Here are 6 point defects in crystals that contain zirconium, each with its change in volume per atom and distance to the site's neighbours as calculated by WC. The calculations were run in GPAW.

| crystal | crystal structure | defect | change in volume (%) | mean distance to neighbours (Å) |
|---|---|---|---|---|
| ZrAlCu | Imma | 25% Hf | -0.46 | 3.0363 |
| ZrCuSiAs | P4/nmm | 25% Ga | 0.59 | 2.7229 |
| ZrV2 | cubic Laves | 25% Ta | 5.83 | 2.6499 |
| ZrSiC2 | R3m | As-doped, cell of 28 atoms | 3.65 | 2.4586 |
| Zr2HfTiN4 | Cmmm | 25% C | 1.73 | 2.2327 |
| ZrBeSi | P6_3/mmc | Ge-doped, cell of 24 atoms | 0.49 | 2.1766 |

In this table, the distance to the site's neighbours and the change in volume per atom show no clear relation to each other.